For 10 sheets that contain molybdenum, we collect here the maximum atomic spin moment, mean nearest-neighbour distance and work function as obtained from PBE calculations carried out in GPAW 26.7.0.

| crystal | max. spin moment of an atom (μB) | mean nearest-neighbour distance (Å) | work function (eV) |
|---|---|---|---|
| HfMoTe2Se2 | 0.266 | 2.668 | 4.79 |
| ZrTaMoTe6 | 0.301 | 2.792 | 4.64 |
| ReWMo2Te8 | 0.333 | 2.708 | 4.08 |
| VMoS4 | 0.594 | 2.378 | 5.98 |
| VMoSe4 | 0.613 | 2.512 | 5.43 |
| ZrTaMoSe6 | 0.776 | 2.606 | 5.00 |
| ZrTiMoS6 | 1.083 | 2.458 | 5.69 |
| ZrTaMoS6 | 1.186 | 2.482 | 5.52 |
| CrMoPb2Te6 | 2.538 | 2.801 | 4.88 |
| CrMoGe2S6 | 2.740 | 2.321 | 5.22 |

Among these crystals, VMoS4 has the largest work function, at 5.98 eV, while ReWMo2Te8 has the smallest, at 4.08 eV. In most cases, a crystal with a larger mean nearest-neighbour distance than another has a smaller work function. Not every pair follows this pattern. Although ZrTiMoS6 has a larger mean nearest-neighbour distance than CrMoGe2S6, 2.458 Å versus 2.321 Å, its work function of 5.69 eV is larger than that of CrMoGe2S6, which is 5.22 eV. A second exception concerns CrMoPb2Te6 and ReWMo2Te8. Although CrMoPb2Te6 has the larger mean nearest-neighbour distance (2.801 Å against 2.708 Å), its work function is larger than that of ReWMo2Te8 (4.88 eV against 4.08 eV). Averaged over the 4 crystals that contain tellurium, the work function is 4.60 eV, while the remaining crystals average 5.47 eV.